The table lists the formation energy, mean nearest-neighbour distance and density of 9 crystals of four elements, calculated with PBEsol in the unnamed plane-wave code. The mean atomic mass in the table was obtained directly from the formula and not from the calculations.

```
crystal            formation energy (eV/atom)  mean nearest-neighbour distance (Å)  density (g/cm³)  mean atomic mass (u)
Y2MnCoPb2 (P-4m2)                      -0.185                                 2.82             8.81                 117.7
Ni6Pd2Si3Ge (Pm)                       -0.540                                 2.32             8.50                  60.2
HfTi2WSi4 (Pmm2)                       -0.413                                 2.62             7.74                  71.3
MgZn3In6Cd6 (P1)                        0.052                                 2.86             7.61                  99.0
AlGa2InSb4 (Pm)                        -0.086                                 2.67             5.29                  96.0
ZrHfSn2O8 (Pmm2)                       -2.408                                 1.98             4.30                  52.9
Si8GeSnC10 (R3m)                       -0.034                                 1.90             4.04                  26.8
KMg2InS4 (I-42m)                       -1.113                                 2.53             2.79                  41.3
LiSiBO4 (I-4)                          -2.649                                 1.57             2.76                  15.7
```

Among these crystals, the mean nearest-neighbour distance was largest for MgZn3In6Cd6, with 2.86 Å, and smallest for LiSiBO4, with 1.57 Å. In general, a larger mean nearest-neighbour distance went together with a higher mean atomic mass, although not in every case. The tendency did not hold for MgZn3In6Cd6 compared with Y2MnCoPb2: with a larger mean nearest-neighbour distance (2.86 Å against 2.82 Å), MgZn3In6Cd6 had a lower mean atomic mass, 99.0 u against 117.7 u.